### Point defects in crystals that contain palladium and their density of states near the Fermi level and change in volume per atom

The table below lists density of states near the Fermi level and change in volume per atom for 7 point defects in crystals that contain palladium, all calculated at the rSCAN level with VASP.

| crystal | crystal structure | defect | DOS within 0.4 eV of the Fermi level (states/eV per atom) | change in volume (%) |
|---|---|---|---|---|
| PdSe2 | Pa-3 | Bi-doped, cell of 24 atoms | 0.521 | 1.62 |
| LiAl2Pd | Heusler | Ag-doped, cell of 32 atoms | 0.204 | 1.13 |
| PdIrSi2 | Pmm2 | 16.7% Ga | 0.288 | 0.83 |
| NaLiPd6 | C2/m | 16.7% Pt, +2% biaxial strain in the (001) plane | 0.922 | 0.33 |
| PdPtSi2 | P2_1/m | 25% Al, −2% biaxial strain in the (100) plane | 0.208 | 0.30 |
| Pd6SiGe2 | P-6 | 25% Ga | 0.260 | -0.03 |
| Zr2TiPdSi4 | Pm | 25% Ga | 0.534 | -0.28 |

Across these crystals, density of states near the Fermi level does not follow change in volume per atom in any obvious way. Among these crystals, Bi-doped PdSe2 has the largest change in volume per atom (1.62 %) and Zr2TiPdSi4 with 25% Ga the smallest (-0.28 %).